### Crystals that contain indium, with calculated band gap, maximum zone-centre phonon frequency without LO shift, minimum optical phonon frequency and mean nearest-neighbour distance

Calculations with r2SCAN in the unnamed code gave the band gap, maximum zone-centre phonon frequency without LO shift, minimum optical phonon frequency and mean nearest-neighbour distance shown here. The table contains 9 crystals that contain indium.

```
crystal      structure  band gap (eV)  max. phonon at Γ, no LO shift (cm⁻¹)  min. optical phonon at Γ (cm⁻¹)  mean nearest-neighbour distance (Å)
Sc2AlIn2N5        C2/m            2.0                                 646.2                              116                                 2.18
Al3Ga2InSb6         Pm            0.9                                 324.6                               38                                 2.67
GaIn2As2P         P3m1            0.1                                 355.5                               32                                 2.51
InAuS2           I-42d            0.0                                 312.3                              -41                                 2.50
Al2In3SbAs4         Cm            0.7                                 348.0                               49                                 2.55
In4AsP3           Amm2            0.7                                 322.1                               49                                 2.57
AlGa2InSb4        Pmm2            0.5                                 324.6                               43                                 2.69
Sc2InN3           Immm            1.5                                 559.8                              141                                 2.24
Ga3InSb4          Amm2            0.0                                 212.2                               37                                 2.68
```

Crystals with a higher minimum optical phonon frequency mostly have a larger band gap as well. This is a tendency, and exceptions occur. Al2In3SbAs4 and Al3Ga2InSb6 go against this tendency. Al2In3SbAs4 has the higher minimum optical phonon frequency of the two (49 cm⁻¹ against 38 cm⁻¹). Yet its band gap is smaller (0.7 eV against 0.9 eV). Among these crystals, the minimum optical phonon frequency is highest for Sc2InN3 (141 cm⁻¹). It is lowest for InAuS2 (-41 cm⁻¹). Imaginary phonon frequencies are listed here as negative values. Where one occurs, the structure is not stable in this form. Whether all of these crystals can be produced is not settled by these calculations. Some are known only as computed structures.